## Crystals of space group Fm-3m that contain fluorine: Debye temperature and mean nearest-neighbour distance

UPET 0.3.1 calculations with PET-OMAD-S give the Debye temperature and mean nearest-neighbour distance of the 12 crystals of space group Fm-3m that contain fluorine listed here.

| crystal | elastic Debye temperature (K) | mean nearest-neighbour distance (Å) |
|---|---|---|
| K2MgZnF6 | 468.6 | 2.17 |
| NaSbF6 | 221.9 | 1.96 |
| NaTl2RhF6 | 215.2 | 2.21 |
| K2NaInF6 | 328.4 | 2.28 |
| Rb2NaRhF6 | 302.1 | 2.21 |
| NaAsF6 | 236.6 | 1.85 |
| NaPF6 | 273.6 | 1.71 |
| Cs2NaInF6 | 259.1 | 2.33 |
| Cs2NaScF6 | 279.3 | 2.28 |
| Rb2NaInF6 | 295.9 | 2.30 |
| RbKMg2F6 | 493.9 | 2.18 |
| Cs2NaYF6 | 260.1 | 2.39 |

The Debye temperature ranges from 215.2 K for NaTl2RhF6 to 493.9 K for RbKMg2F6. Sorting by mean nearest-neighbour distance reveals no consistent pattern in the Debye temperature.